# Calculated surface energy and mean nearest-neighbour distance of films that contain gold

The table below lists the surface energy and mean nearest-neighbour distance of 15 films that contain gold, and every value in it was calculated with PET-OMat-S in UPET 0.3.1.

| crystal | crystal structure | film | surface energy (J/m²) | mean nearest-neighbour distance (Å) |
|---|---|---|---|---|
| In2Au3Sb5(11-20) | R3m | 6.7 Å | 0.22 | 2.7538 |
| In4Au(110) | Ccce | 5.6 Å | 0.35 | 2.8358 |
| Cu3AuO2(0001) | R-3m | 11.6 Å | 0.48 | 1.8988 |
| CuAgAu2Sn2(001) | Immm | 6.8 Å | 0.50 | 2.8546 |
| AuSn(10-10) | NiAs type | 11.3 Å | 0.54 | 2.8133 |
| CuAuSn2(11-20) | P-3m1 | 4.3 Å | 0.64 | 2.6269 |
| Zn5Au(10-10) | P-62m | 16.5 Å | 0.75 | 2.6760 |
| Al3Ni2Au3(110) | P4mm | 4.6 Å | 0.81 | 2.5396 |
| AlGaAu(110) | half-Heusler | 10.8 Å | 0.85 | 2.6184 |
| CoAuSi4(11-20) | R-3m | 7.8 Å | 0.97 | 2.3154 |
| MnAu4(110) | I4/m | 13.7 Å | 1.00 | 2.8113 |
| MgGaAu2(10-10) | P6_3/mmc | 7.6 Å | 1.00 | 2.6885 |
| YAuGe(11-20) | P6_3mc | 4.5 Å | 1.10 | 2.7767 |
| Au2Pd(001) | Cmcm | 6.2 Å | 1.13 | 2.8493 |
| TiAu4(101) | I4/m | 16.9 Å | 1.35 | 2.7923 |

If we sort the table by surface energy, TiAu4(101) comes out on top with 1.35 J/m², and In2Au3Sb5(11-20) sits at the bottom with 0.22 J/m². The surface energy and the mean nearest-neighbour distance do not seem to follow each other in any clear way for the crystals listed. Averaged over the 3 crystals that contain copper, the surface energy is 0.54 J/m². For all the other crystals, the average is 0.84 J/m².